# Results for zinc-doped crystals: substitution energy, maximum gap near the Fermi level and maximum atomic spin moment

For 7 zinc-doped crystals, the substitution energy, maximum gap near the Fermi level and maximum atomic spin moment were computed with the unnamed plane-wave code using PBEsol. The values are collected in the table below.

```
crystal,crystal structure,defect,substitution energy (eV),max. gap near the Fermi level (eV),max. spin moment of an atom (μB)
ScInCu2O4,P-3m1,"Zn-doped, −1% biaxial strain in the (0001) plane, cell of 32 atoms",1.0,1.3,0.10
Sc2GaInO6,R3,"Zn-doped, cell of 40 atoms",3.1,3.0,0.11
LiAl10CuO16,P2/m,"Zn-doped, cell of 28 atoms",3.1,2.3,0.61
LiCl,rock salt,"Zn-doped, cell of 54 atoms",3.9,3.7,0.37
Sr2TaAlO6,Fm-3m,"Zn-doped, cell of 40 atoms",6.3,3.5,0.17
AlBO3,R-3c,"Zn-doped, cell of 40 atoms",6.3,5.3,0.17
LaAlO3,R-3c,"Zn-doped, cell of 70 atoms",6.4,3.9,0.12
```

The substitution energy ranges from 1.0 eV for Zn-doped ScInCu2O4 to 6.4 eV for Zn-doped LaAlO3. A higher substitution energy generally goes along with a larger maximum gap near the Fermi level in this table. A comparison of Zn-doped Sr2TaAlO6 with Zn-doped LiCl runs the other way. With 6.3 eV against 3.9 eV, the substitution energy of Zn-doped Sr2TaAlO6 is higher, while its maximum gap near the Fermi level, 3.5 eV against 3.7 eV, is smaller. Of the crystals listed, 4 contain aluminium. Their mean substitution energy is 5.5 eV, against 2.7 eV for the remainder.

The defects are neutral, and their energies refer to atoms exchanged with the pure elements.